For 12 crystals of space group Cm that contain nitrogen, the band gaps were calculated with WC, using FLEUR, and are collected in the following table. All structures used here had first been relaxed with PBE. The mean atomic mass in the table was not calculated but follows from the formula of each crystal.

| crystal | mean atomic mass (u) | band gap (eV) |
|---|---|---|
| YSc3Al2N6 | 30 | 0.6 |
| ScAl2Ga2N5 | 31 | 2.0 |
| YSc4AlN6 | 32 | 0.2 |
| ScAlInN3 | 38 | 1.7 |
| YScGa4N6 | 41 | 2.5 |
| Sc2AlGaIn2N6 | 42 | 1.6 |
| YGa4InN6 | 47 | 1.3 |
| YAl2In3N6 | 48 | 0.8 |
| ZrNb2MoN4 | 54 | 0.0 |
| ZrNb2WN4 | 65 | 0.0 |
| Ta2NbN3 | 83 | 0.0 |
| W4MoN5 | 90 | 0.0 |

A tendency can be seen for the mean atomic mass to be lower where the band gap is larger. Against this tendency, YScGa4N6 has a larger band gap than YSc3Al2N6 (2.5 eV against 0.6 eV) and still a higher mean atomic mass (41 u against 30 u). Another case of this kind is given by Sc2AlGaIn2N6 and YSc4AlN6. The band gap of Sc2AlGaIn2N6 is larger, at 1.6 eV against 0.2 eV, but the mean atomic mass of Sc2AlGaIn2N6 is higher, with 42 u compared with 32 u for YSc4AlN6. The 4 crystals that contain gallium have a mean band gap of 1.9 eV, and the others one of 0.4 eV.